### Results for films with (11-20) faces that contain nitrogen: ionisation energy, mean nearest-neighbour distance and minimum direct gap

The following table holds calculated ionisation energy, mean nearest-neighbour distance and minimum direct gap for 12 films with (11-20) faces that contain nitrogen. The calculations used LDA and were run in VASP 6.6.1.

```
crystal               crystal structure                   film  ionisation energy (eV)  mean nearest-neighbour distance (Å)  minimum direct gap (eV)
ScAlN2(11-20)                     P-6m2                  7.0 Å                   3.674                                 1.95                    1.105
GaInAsN(11-20)                     P3m1                  3.5 Å                   5.336                                 2.05                    1.210
In3As2N(11-20)                     P3m1                  4.0 Å                   5.476                                 2.31                    1.484
AlInSbN(11-20)                      R3m                  3.8 Å                   5.432                                 2.06                    1.612
InAlN2(11-20)                      P3m1                  9.8 Å                   5.564                                 1.91                    1.072
Al2Ga2In2As5N(11-20)                  –  8 Å, N at the surface                   5.271                                 2.28                    0.869
AlGaPN(11-20)                      P3m1                  6.9 Å                   5.353                                 2.00                    1.555
BN(11-20)                      wurtzite                  6.4 Å                   6.708                                 1.48                    3.920
ZnSiN2(11-20)                       R3m                  4.5 Å                   5.806                                 1.73                    1.408
GaAlN2(11-20)                      P3m1                  4.7 Å                   5.700                                 1.83                    1.606
B2PN(11-20)                         R3m                  5.8 Å                   5.510                                 1.56                    1.061
Ga3As2N(11-20)                     P3m1                  5.6 Å                   5.256                                 2.16                    0.683
```

- The ionisation energy ranges from 3.674 eV for ScAlN2(11-20) to 6.708 eV for BN(11-20).
- As a tendency, the mean nearest-neighbour distance is smaller in those crystals whose ionisation energy is higher.
- Compare In3As2N(11-20) and ScAlN2(11-20): the first has the higher ionisation energy, 5.476 eV against 3.674 eV, but its mean nearest-neighbour distance is larger, 2.31 Å against 1.95 Å.